Values of transverse speed of sound, shear modulus, effective electron mass and Poisson's ratio in crystals that contain chlorine

The table lists the transverse speed of sound, shear modulus, effective electron mass and Poisson's ratio of 6 crystals that contain chlorine, calculated with vdW-DF-cx in SIESTA.

```
crystal           transverse speed of sound (km/s)  shear modulus (GPa)  electron mass (mₑ)  Poisson's ratio
CsRb3Cl4 (Im-3m)                              1.98                   14                0.38             0.25
Cs3BrCl2 (Immm)                               1.35                    6                0.39             0.30
Cs3RbCl4 (Im-3m)                              1.83                   14                0.43             0.26
K5ICl4 (R-3m)                                 1.98                    9                0.45             0.27
LiNbCl6 (R-3)                                 2.25                   14                1.47             0.22
LaYCl6 (P-6)                                  2.37                   21                4.45             0.29
```

Of all entries, the effective electron mass is largest for LaYCl6, at 4.45 mₑ, and smallest for CsRb3Cl4, at 0.38 mₑ. A larger effective electron mass mostly goes with a higher transverse speed of sound. Cs3RbCl4 and CsRb3Cl4 do not follow this: Cs3RbCl4 has the larger effective electron mass (0.43 mₑ against 0.38 mₑ), but its transverse speed of sound is lower (1.83 km/s against 1.98 km/s). Splitting the table into the 3 crystals that contain caesium and the rest gives mean effective electron masses of 0.40 mₑ and 2.12 mₑ.